### Calculated density of states near the Fermi level and distance to the site's neighbours for point defects in crystals that contain selenium

We now look at 12 point defects in crystals that contain selenium. Their density of states near the Fermi level and distance to the site's neighbours, as given below, come from PBEsol calculations carried out in Quantum ESPRESSO 7.5.

```json
[
  {"crystal": "TiSe2", "crystal structure": "–", "defect": "8.33% Sb, sheet", "DOS within 0.4 eV of the Fermi level (states/eV per atom)": 0.3, "mean distance to neighbours (Å)": 2.73},
  {"crystal": "HfTeSe", "crystal structure": "–", "defect": "25% Sb, sheet", "DOS within 0.4 eV of the Fermi level (states/eV per atom)": 0.3, "mean distance to neighbours (Å)": 2.84},
  {"crystal": "Cu3AsSe4", "crystal structure": "I-42m", "defect": "Zn-doped, cell of 32 atoms", "DOS within 0.4 eV of the Fermi level (states/eV per atom)": 0.4, "mean distance to neighbours (Å)": 2.44},
  {"crystal": "In2TeSe", "crystal structure": "R-3m", "defect": "14.3% P", "DOS within 0.4 eV of the Fermi level (states/eV per atom)": 0.4, "mean distance to neighbours (Å)": 2.78},
  {"crystal": "PdTeSe", "crystal structure": "P3m1", "defect": "11.1% P", "DOS within 0.4 eV of the Fermi level (states/eV per atom)": 0.4, "mean distance to neighbours (Å)": 2.45},
  {"crystal": "YSe", "crystal structure": "I4/mmm", "defect": "P-doped, −2.4% biaxial strain in the (001) plane, cell of 32 atoms", "DOS within 0.4 eV of the Fermi level (states/eV per atom)": 0.5, "mean distance to neighbours (Å)": 2.70},
  {"crystal": "Rh3Pb2Se2", "crystal structure": "R-3m", "defect": "As-doped, cell of 28 atoms", "DOS within 0.4 eV of the Fermi level (states/eV per atom)": 0.5, "mean distance to neighbours (Å)": 2.65},
  {"crystal": "PdSe2", "crystal structure": "Pa-3", "defect": "I-doped, cell of 24 atoms", "DOS within 0.4 eV of the Fermi level (states/eV per atom)": 0.5, "mean distance to neighbours (Å)": 2.79},
  {"crystal": "InMo6Se8", "crystal structure": "R-3", "defect": "S-doped, cell of 30 atoms", "DOS within 0.4 eV of the Fermi level (states/eV per atom)": 0.5, "mean distance to neighbours (Å)": 2.37},
  {"crystal": "NbSeS", "crystal structure": "–", "defect": "25% P, sheet", "DOS within 0.4 eV of the Fermi level (states/eV per atom)": 0.8, "mean distance to neighbours (Å)": 2.45},
  {"crystal": "Fe5CuSe6", "crystal structure": "P-3m1", "defect": "16.7% P", "DOS within 0.4 eV of the Fermi level (states/eV per atom)": 0.9, "mean distance to neighbours (Å)": 2.35},
  {"crystal": "KNi2Se2", "crystal structure": "I4/mmm", "defect": "Na-doped, cell of 25 atoms", "DOS within 0.4 eV of the Fermi level (states/eV per atom)": 1.0, "mean distance to neighbours (Å)": 3.57}
]
```

The distance to the site's neighbours does not follow the density of states near the Fermi level in any clear way across this table. The largest distance to the site's neighbours in the table belongs to Na-doped KNi2Se2 (3.57 Å). The smallest distance to the site's neighbours belongs to Fe5CuSe6 with 16.7% P (2.35 Å).